Crystals of space group P4mm: elastic constant C13, elastic constant C33 and elastic constant C11

For 8 crystals of space group P4mm, we calculated the elastic constant C13, elastic constant C33 and elastic constant C11 with EAM in LAMMPS 22 Jul 2025, and the results are collected in the table below.

| crystal | C13 (GPa) | C33 (GPa) | C11 (GPa) |
|---|---|---|---|
| FeNi3Pt4 | 195.62 | 226.43 | 283.54 |
| Fe6Co6NiPt | 169.72 | 221.11 | 225.02 |
| TiTaW2 | 166.76 | 286.15 | 321.90 |
| FeCo2Ni | 145.69 | 186.47 | 272.78 |
| Co3Ni3Cu2 | 141.98 | 219.90 | 220.24 |
| Fe2Co3Ag3 | 126.91 | 159.75 | 195.50 |
| Co2CuAg | 122.87 | 166.62 | 201.97 |
| Ti2TaAl11Ni2 | 60.24 | 72.31 | 108.77 |

The elastic constant C11 ranges from 108.77 GPa for Ti2TaAl11Ni2 to 321.90 GPa for TiTaW2. Across the table, elastic constant C33 and elastic constant C11 broadly rise together. For Fe6Co6NiPt and FeCo2Ni, the trend does not hold: the elastic constant C33 is 221.11 GPa for Fe6Co6NiPt and 186.47 GPa for FeCo2Ni, whereas the elastic constant C11 is 225.02 GPa and 272.78 GPa, respectively, so the elastic constant C11 of Fe6Co6NiPt is lower.